We calculated the basal-plane Drude plasma energy, density of states near the Fermi level and basal-plane product of resistivity and mean free path of 10 crystals that contain nickel with PBE in VASP 6.6.1. The table gives the values.

```
crystal   structure  basal-plane Drude plasma energy (eV)  DOS within 0.2 eV of the Fermi level (states/eV per atom)  basal-plane product of resistivity and mean free path (×10⁻¹⁶ Ω m²)
Ni2CuRu       P-6m2                                   5.9                                                        1.1                                                                6.410
CoNiPt         I4mm                                   6.7                                                        1.2                                                                5.196
NiS       NiAs type                                   3.8                                                        0.7                                                               15.402
NiAgIr2        P4mm                                   5.0                                                        1.1                                                                6.893
Ni2PdPt      I4/mmm                                   6.1                                                        1.5                                                                5.707
Ni3O2          R-3m                                   2.9                                                        1.0                                                               13.205
Al3NiAg        P3m1                                   5.7                                                        0.2                                                               14.270
Al3NiCu        P3m1                                   5.9                                                        0.2                                                               13.212
TiAlCoNi       P4mm                                   3.9                                                        0.8                                                               11.589
NiCuRu         P3m1                                   6.3                                                        1.2                                                                5.400
```

Crystals with a higher density of states near the Fermi level mostly had a smaller basal-plane product of resistivity and mean free path. Against this tendency, NiS had a higher density of states near the Fermi level than Al3NiCu (0.7 states/eV per atom against 0.2 states/eV per atom) but a basal-plane product of resistivity and mean free path that was larger (15.402 ×10⁻¹⁶ Ω m² against 13.212 ×10⁻¹⁶ Ω m²).